Distance to the site's neighbours and substitution energy computed for a set of arsenic-doped crystals that contain antimony

This table records the distance to the site's neighbours and substitution energy obtained for 9 arsenic-doped crystals that contain antimony. All values were calculated with r2SCAN in VASP 6.6.1.

```
crystal	crystal structure	defect	mean distance to neighbours (Å)	substitution energy (eV)
Mg2InSbN4	Pmn2_1	As-doped, cell of 32 atoms	1.8257	-0.5
Cu3SbSe4	I-42m	As-doped, cell of 32 atoms	2.4842	0.4
AlGa3Sb4	P3m1	As-doped, cell of 32 atoms	2.5296	-0.2
CuSbS2	Pnma	As-doped, cell of 32 atoms	2.6626	2.8
Sb	R-3m	As-doped, cell of 32 atoms	2.7411	0.1
ScPd6Sb	P4/mmm	As-doped, cell of 32 atoms	2.8102	1.0
TiSb2	I4/mcm	As-doped, cell of 24 atoms	2.8308	-0.1
Nb3Sb	Pm-3n	As-doped, cell of 32 atoms	2.8971	-0.1
SnSb	rock salt	As-doped, cell of 32 atoms	3.0085	0.3
```

No clear relation between substitution energy and distance to the site's neighbours was seen in this table. The largest distance to the site's neighbours was found for As-doped SnSb, at 3.0085 Å. The smallest distance to the site's neighbours belonged to As-doped Mg2InSbN4, at 1.8257 Å.

The pure elements served as the reservoir for exchanged atoms, and the defects were neutral.